## Data set of mean nearest-neighbour distance and surface energy for films with (100) faces that contain tin

For 10 films with (100) faces that contain tin, the table reports the mean nearest-neighbour distance and surface energy. These are calculated values: VASP was used with PBEsol throughout.

\begin{tabular}{lrrrr}
\hline
crystal & crystal structure & film & mean nearest-neighbour distance (Å) & surface energy (J/m²) \\
\hline
Ni3Sn(100) & Pmmn & 4.2 Å & 2.49 & 1.622 \\
NiCuAgSn(100) & Pmn2\_1 & 4.3 Å & 2.53 & 1.111 \\
Cu3Sn(100) & Pmmn & 8.5 Å & 2.60 & 1.081 \\
Cu2AgSn(100) & Pmmn & 8.8 Å & 2.62 & 0.890 \\
Cu2AgAuSn2(100) & I4mm & 8.2 Å & 2.62 & 0.926 \\
CuAgAu2Sn2(100) & Immm & 4.0 Å & 2.66 & 0.841 \\
AgAuSn(100) & I4mm & 7.3 Å & 2.79 & 0.836 \\
SnPb4Se5(100) & I4/mmm & 8.6 Å & 2.84 & 0.351 \\
SnPb3Te2Se2(100) & C2/m & 21.6 Å & 3.00 & 0.392 \\
LaSn2(100) & Cmmm & 9.1 Å & 3.08 & 0.862 \\
\hline
\end{tabular}

In most cases, a crystal whose mean nearest-neighbour distance is larger has a surface energy that is lower, although there are exceptions. LaSn2(100) and AgAuSn(100) go against this tendency. The mean nearest-neighbour distance of LaSn2(100) (3.08 Å) is larger than that of AgAuSn(100) (2.79 Å), yet its surface energy (0.862 J/m²) is higher than the surface energy of AgAuSn(100) (0.836 J/m²). The surface energy ranges from 0.351 J/m² for SnPb4Se5(100) to 1.622 J/m² for Ni3Sn(100).